## The density, shear modulus and volume per atom of crystals of space group P2/m from calculation

This table covers 11 crystals of space group P2/m. For each of them it gives the density, shear modulus and volume per atom. The values come from PET-OMat-S calculations run in UPET.

```
crystal     density (g/cm³)  shear modulus (GPa)  volume per atom (Å³)
Pb3SeS2                 7.5                24.92                  28.1
InCuAu2Sn4              8.9                 9.73                  24.3
Mn3Ni2Pd                8.1                33.74                  13.3
CoNiPd2                10.3                74.05                  13.3
Mg3Zn3N4                4.3                42.05                  12.4
Ni4HCl                  6.2                30.17                  12.1
Zr2HfTiN4               8.4               135.54                  11.4
ZrNbMo2N4               8.2               175.05                  10.9
Ta3WN4                 15.1               209.29                  10.7
HfTi2TaN4              10.2               135.37                  10.5
ZrTi2CrN4               6.1               134.23                  10.1
```

The table shows a tendency. A higher shear modulus usually comes with a smaller volume per atom. Compare ZrNbMo2N4 with ZrTi2CrN4. ZrNbMo2N4 has the higher shear modulus of the two, 175.05 GPa against 134.23 GPa. Its volume per atom is still larger, 10.9 Å³ against 10.1 Å³. This pair is an exception.

Calculations of this kind leave open whether each crystal can be made. Some of the crystals exist only on paper.